### Results for point defects in crystals that contain titanium: defect formation energy, outward shift of the neighbours and maximum shift of a host atom

For 7 point defects in crystals that contain titanium, the defect formation energy, outward shift of the neighbours and maximum shift of a host atom given here were obtained from calculations with PBE+D3(BJ), performed in VASP 6.6.1.

```
crystal	crystal structure	defect	defect formation energy (eV)	mean outward shift of neighbours (Å)	max. shift of a host atom (Å)
TiS2	P-3m1	Ti vacancy, cell of 26 atoms	7.3	0.04	0.055
TiCl3	P6_3/mcm	Ti vacancy, cell of 23 atoms	2.5	0.05	0.363
Ti2Sn2SeS7	P3m1	Ti-on-Sn antisite (site 1 of 2), cell of 36 atoms	-2.1	-0.10	0.164
TiSn3S8	Pm	S-on-Sn antisite (site 3 of 3), cell of 24 atoms	2.0	-0.06	0.318
TiBrN	Pmmn	Ti vacancy, cell of 23 atoms	10.7	0.11	0.204
TiMoSe2S2	P-6m2	S-on-Mo antisite, cell of 24 atoms	4.4	0.06	0.112
Ti2BrN2Cl	R3m	N-on-Cl antisite, cell of 24 atoms	5.3	0.04	0.261
```

The outward shift of the neighbours and the defect formation energy vary largely in the same direction: a larger outward shift of the neighbours usually coincides with a higher defect formation energy. A counterexample is provided by the S-on-Mo antisite in TiMoSe2S2 and the Ti vacancy in TiS2. With an outward shift of the neighbours of 0.06 Å, the S-on-Mo antisite in TiMoSe2S2 exceeds the 0.04 Å of the Ti vacancy in TiS2 in this respect, yet its defect formation energy is lower: 4.4 eV, as opposed to 7.3 eV for the Ti vacancy in TiS2.

The outward shift of the neighbours ranges from -0.10 Å for the Ti-on-Sn antisite in Ti2Sn2SeS7 to 0.11 Å for the Ti vacancy in TiBrN. The 4 crystals that contain sulfur have a mean outward shift of the neighbours of -0.02 Å, while the remaining crystals have a mean of 0.07 Å.

All defects considered are neutral, with energies given relative to the pure elements as the source and sink of atoms.